The minimum direct gap and formation energy of crystals that contain zinc

Here we turn to 9 crystals that contain zinc, whose minimum direct gap and formation energy were calculated with PBE. All calculations were made in SIESTA 5.4.2, and the table below sets out the results.

\begin{tabular}{lrr}
\hline
crystal & minimum direct gap (eV) & formation energy (eV/atom) \\
\hline
La2ZnNiO6 (R-3) & 0.920 & -2.2960 \\
ZnO (P4\_2/mnm) & 0.949 & -1.5634 \\
Zn3HgS4 (P3m1) & 1.000 & -0.7734 \\
Zn2SnO4 (Pbam) & 1.065 & -1.4898 \\
Mg3Zn2CdSe6 (P3m1) & 1.299 & -0.9501 \\
HfZn2PbO6 (R3) & 1.496 & -1.8050 \\
Ca2Zn3O5 (Immm) & 1.512 & -1.9646 \\
SrZn3O4 (R-3m) & 1.678 & -1.7715 \\
MgZnO2 (Ama2) & 1.954 & -2.0303 \\
\hline
\end{tabular}

Of all the crystals in the table, Zn3HgS4 has the highest formation energy, −0.7734 eV/atom, and La2ZnNiO6 the lowest, −2.2960 eV/atom. One looks in vain here for a clear link between the minimum direct gap and the formation energy. It should be kept in mind that such calculations say nothing about whether each of these crystals can actually be made. Some of them exist only on paper.